For 8 films with (110) faces, the ionisation energy, minimum direct gap and electron affinity were calculated at the HSEsol level using VASP. The results are collected in the following table. The crystal structures were relaxed beforehand with PBE.

```
crystal      crystal structure                     film  ionisation energy (eV)  minimum direct gap (eV)  electron affinity (eV)
BaCl2(110)            fluorite                    7.7 Å                    6.93                     5.71                   1.215
CsTlI2(110)                  –  11 Å, Tl at the surface                    6.44                     3.59                   2.874
GaCuS2(110)              I-42d                    7.6 Å                    6.22                     2.49                   3.725
InSb(110)          zinc blende                    4.7 Å                    5.28                     1.91                   3.635
Ge5Sn(110)                C2/m          7.9 Å, H-capped                    5.26                     1.93                   3.333
BSb(110)           zinc blende                    7.5 Å                    5.25                     1.70                   4.350
TiPtSi(110)       half-Heusler                   10.4 Å                    4.52                     0.54                   3.977
ScAlN2(110)             P4/mmm                    6.5 Å                    4.35                     2.27                   2.080
```

In general, the larger the minimum direct gap, the smaller the electron affinity, although the trend is not strict. The trend does not hold for every pair. GaCuS2(110) has the larger minimum direct gap (2.49 eV against 1.93 eV), yet its electron affinity is larger than that of Ge5Sn(110) (3.725 eV against 3.333 eV). The minimum direct gap ranges from 0.54 eV for TiPtSi(110) to 5.71 eV for BaCl2(110).